# The distance to the site's neighbours and change in volume per atom of point defects in crystals that contain selenium

The table below lists the distance to the site's neighbours and change in volume per atom of 10 point defects in crystals that contain selenium, all calculated with PBE+D3(BJ) in VASP.

```
crystal     crystal structure                                                                defect  mean distance to neighbours (Å)  change in volume (%)
Al2SeS                  P-6m2                                                                 25% P                             2.25                 −1.12
GaIn3TeSe3               P3m1                                                              16.7% As                             2.60                 −0.67
GaIn3Se2S2               P3m1                                                               12.5% I                             3.00                  2.75
TaMoSe2S2                P3m1  Cl-doped, −1.5% biaxial strain in the (0001) plane, cell of 24 atoms                             2.47                 −1.17
HfSeS                    P3m1                                            As-doped, cell of 27 atoms                             2.65                 −0.94
GeSnSe4                 P-3m1                                            Ga-doped, cell of 24 atoms                             2.62                 −1.81
W2TeSe3                Pmn2_1                                                               8.33% I                             2.79                  1.16
In2SeS                  P-6m2                                                                25% Sb                             2.92                  0.83
Bi2Se3                   R-3m                                                              4.76% Cl                             3.15                  1.34
Mo2SeS3                Pmn2_1                                            Cl-doped, cell of 24 atoms                             2.52                  0.28
```

In this set, Bi2Se3 with 4.76% Cl stands at the top in distance to the site's neighbours, with 3.15 Å, and Al2SeS with 25% P at the bottom, with 2.25 Å. In general, the distance to the site's neighbours is larger where the change in volume per atom is larger, with some exceptions.

Not every pair follows this rule. With −1.12 % against −1.81 %, Al2SeS with 25% P has a larger change in volume per atom than Ga-doped GeSnSe4, but its distance to the site's neighbours is smaller: 2.25 Å compared with 2.62 Å. Cl-doped Mo2SeS3 also departs from the tendency. Its change in volume per atom of 0.28 % is larger than the −0.94 % of As-doped HfSeS, yet its distance to the site's neighbours, 2.52 Å, is smaller than that of As-doped HfSeS, which is 2.65 Å.